**Maximum gap near the Fermi level and maximum atomic spin moment: values for antimony-doped crystals**

Listed here are 14 antimony-doped crystals with their maximum gap near the Fermi level and maximum atomic spin moment. The values were calculated with HSE06, using VASP. The geometries were taken from an earlier relaxation with r2SCAN.

\begin{tabular}{lrrrr}
\hline
crystal & crystal structure & defect & max. gap near the Fermi level (eV) & max. spin moment of an atom (μB) \\
\hline
Sr3SiO & Imma & Sb-doped, cell of 40 atoms & 0.34 & 0.023 \\
K2SnAs2 & Ibam & Sb-doped, cell of 30 atoms & 0.76 & 0.088 \\
K2Te & antifluorite & Sb-doped, cell of 24 atoms & 1.01 & 0.320 \\
Sn2O3 & – & Sb-doped, sheet, cell of 30 atoms & 1.14 & 0.324 \\
InTe & – & Sb-doped, sheet, cell of 36 atoms & 1.18 & 0.256 \\
MgCu2SiS4 & Pmn2\_1 & Sb-doped, cell of 32 atoms & 1.26 & 0.174 \\
SrCuSeF & P4/nmm & Sb-doped, cell of 32 atoms & 1.66 & 0.285 \\
SnSiO4 & C222\_1 & Sb-doped, cell of 24 atoms & 1.86 & 0.238 \\
YHSe & P-6m2 & Sb-doped, cell of 24 atoms & 1.95 & 0.290 \\
MgRhF6 & R-3 & Sb-doped, cell of 32 atoms & 2.49 & 0.507 \\
AlN & zinc blende & Sb-doped, cell of 54 atoms & 3.11 & 0.000 \\
SiN2 & Pa-3 & Sb-doped, cell of 24 atoms & 3.16 & 0.296 \\
MgSiO3 & R-3 & Sb-doped, cell of 40 atoms & 3.48 & 0.369 \\
SnO2 & – & Sb-doped, sheet, cell of 36 atoms & 3.55 & 0.098 \\
\hline
\end{tabular}

Across the table, the maximum gap near the Fermi level does not follow the maximum atomic spin moment in any evident way. No crystal in the table exceeds the maximum gap near the Fermi level of Sb-doped SnO2, which is 3.55 eV, and none falls below that of Sb-doped Sr3SiO, which is 0.34 eV.